## Table of computed density, bulk modulus and shear modulus for crystals that contain sulfur

Below we give the density, bulk modulus and shear modulus for 14 crystals that contain sulfur, as calculated with PET-OMAD-S in UPET. The mean atomic mass column reflects the composition only and is not a result of the calculations.

```
crystal             mean atomic mass (u)  density (g/cm³)  bulk modulus (GPa)  shear modulus (GPa)
Pb5SeS4 (I4/mmm)                  124.32              7.9               52.58                 24.4
Cd8Te3Se4S (P3m1)                 101.88              5.7               46.66                 14.1
Cd8Te3Se4S (R3m)                  101.88              5.7               46.90                 13.5
ScAgTeS (Pmm2)                     78.12              5.8               53.21                 30.6
Ge4TeSe2S (C2/m)                   76.02              5.8               62.11                 33.1
Zn3TeSeS (Imm2)                    72.46              5.2               60.49                 26.5
WMoS6 (P4/mmm)                     59.02              3.9               95.31                 33.5
Mg4Te2SeS (Cm)                     57.93              3.4               40.69                 12.6
Mg3Cd2Se2S3 (R3m)                  55.19              3.7               53.01                 15.0
Be3Cd3Se2S4 (P3m1)                 54.20              4.5               64.77                 24.8
AlAgS2 (I-42d)                     49.74              4.0               71.34                 18.6
Mg8TeSe4S3 (R-3m)                  45.88              3.8               64.09                 42.0
WSO6 (P4/mmm)                      38.99              5.4              179.51                130.3
KLiS (P4/nmm)                      26.03              2.1               29.01                 18.1
```

A higher shear modulus mostly goes with a higher bulk modulus in this set. One exception is ScAgTeS: its shear modulus is higher than that of AlAgS2 (30.6 GPa against 18.6 GPa), yet its bulk modulus is lower (53.21 GPa against 71.34 GPa). The bulk modulus ranges from 29.01 GPa for KLiS to 179.51 GPa for WSO6.